For 16 crystals that contain oxygen we computed the band gaps at the LDA level in Quantum ESPRESSO. The results are given in the following table. The geometries come from an earlier relaxation with PBE. The mean atomic mass is not a calculated result. It follows directly from the formula. One limit to keep in mind: calculations of this kind do not show whether a crystal can be made, and some of these exist only on paper.

| crystal | structure | mean atomic mass (u) | band gap (eV) |
|---|---|---|---|
| SnO2 | rutile | 50.2 | 0.48 |
| NaLiTi4O6 | P-3m1 | 26.4 | 0.00 |
| Ca2ZnO3 | Immm | 32.3 | 2.56 |
| NaW3O9 | P6/mmm | 55.3 | 0.00 |
| HfWO4 | Pc | 71.1 | 0.00 |
| LaScSb2O6 | R3m | 52.3 | 3.28 |
| BaAu2O4 | I4_1/a | 85.0 | 1.38 |
| V2O5 | I4/mmm | 26.0 | 0.00 |
| Sr2VIrO6 | I4/m | 51.4 | 0.15 |
| SnO2 | P3_121 | 50.2 | 1.70 |
| ZnCr2O4 | spinel | 33.3 | 0.58 |
| TaVO5 | C2/m | 44.6 | 1.59 |
| Mg2CuGeO4 | Cm | 31.1 | 0.00 |
| Sr6SnPbO2 | Fm-3m | 88.4 | 0.00 |
| TaNbO4 | Cmmm | 56.3 | 0.00 |
| Li8CoO6 | P6_3cm | 14.0 | 0.55 |

The mean atomic mass barely differs between LaScSb2O6 (52.3 u) and Sr2VIrO6 (51.4 u), yet the band gap is 3.28 eV for the first and 0.15 eV for the second. The mean atomic mass and the band gap appear unrelated in this table, at least in any clear way.